### Table of lattice parameter a, formation energy and minimum direct gap for crystals of space group I-4m2

The table below lists lattice parameter a, formation energy and minimum direct gap for 13 crystals of space group I-4m2. All values were calculated with AM05 in SIESTA 5.4.2.

| crystal | a (Å) | formation energy (eV/atom) | minimum direct gap (eV) |
|---|---|---|---|
| NaLiLu2O4 | 4.45 | −2.91 | 3.99 |
| NbAlO4 | 3.82 | −2.83 | 1.78 |
| TiSiO4 | 3.61 | −2.82 | 2.37 |
| NaLu2AgO4 | 4.52 | −2.50 | 2.29 |
| TiSnO4 | 3.86 | −2.24 | 2.65 |
| MgZn4O5 | 3.24 | −1.68 | 1.24 |
| Sc2AlInN4 | 4.49 | −1.29 | 1.46 |
| Mg4PNCl2 | 4.98 | −1.02 | 1.66 |
| Mg4SbNCl2 | 5.17 | −0.86 | 0.63 |
| Zn5TeSe2S2 | 4.02 | −0.55 | 1.22 |
| Ga5AsP4 | 3.91 | −0.38 | 1.48 |
| Si2Ge3Sn | 4.07 | 0.06 | 0.29 |
| B3Sb2As | 3.61 | 0.29 | 0.89 |

- Minimum direct gap and formation energy mostly move in opposite directions. Where the minimum direct gap is larger, the formation energy is usually lower.
- Compare TiSnO4 with NbAlO4. TiSnO4 has the larger minimum direct gap of the two, 2.65 eV against 1.78 eV. Its formation energy is still higher, −2.24 eV/atom against −2.83 eV/atom.
- A further case is Mg4PNCl2 next to MgZn4O5. The minimum direct gap is 1.66 eV for Mg4PNCl2 and 1.24 eV for MgZn4O5, which makes it larger for Mg4PNCl2. The formation energy of Mg4PNCl2, at −1.02 eV/atom, is still higher than that of MgZn4O5, at −1.68 eV/atom.
- Averaged over the 6 crystals that contain oxygen, the minimum direct gap is 2.39 eV. For the rest it is 1.09 eV.